The 10 sheets that contain sulfur below are listed with their effective electron mass, minimum direct gap and effective hole mass, computed by r2SCAN+rVV10 in VASP 6.6.1. The geometries were taken from a prior relaxation with r2SCAN+D3(BJ).

| crystal | form | electron mass (mₑ) | minimum direct gap (eV) | hole mass (mₑ) |
|---|---|---|---|---|
| InS | single layer | 0.3 | 2.4 | 4.04 |
| Ga4SeS3 | 2 layers | 0.2 | 2.4 | 3.83 |
| PtSn2S6 | 2 layers | 0.7 | 2.0 | 0.50 |
| W2SeS3 | 2 layers | 0.3 | 1.8 | 1.02 |
| WMo3S8 | 2 layers | 0.4 | 1.8 | 1.04 |
| Mo2SeS3 | 2 layers | 0.5 | 1.7 | 0.95 |
| Mo4Se7S | single layer | 0.5 | 1.6 | 0.60 |
| In4Se3S | 2 layers | 0.2 | 1.6 | 3.38 |
| Hf2Sn2Se5S3 | 2 layers | 0.6 | 1.6 | 0.35 |
| Hf2Se3S | single layer | 0.4 | 1.1 | 0.21 |

A larger effective hole mass mostly goes with a smaller effective electron mass in these crystals. A deviation: InS has effective hole mass 4.04 mₑ and effective electron mass 0.3 mₑ, while In4Se3S has effective hole mass 3.38 mₑ and effective electron mass 0.2 mₑ. Although the effective hole mass of InS is larger, its effective electron mass is larger.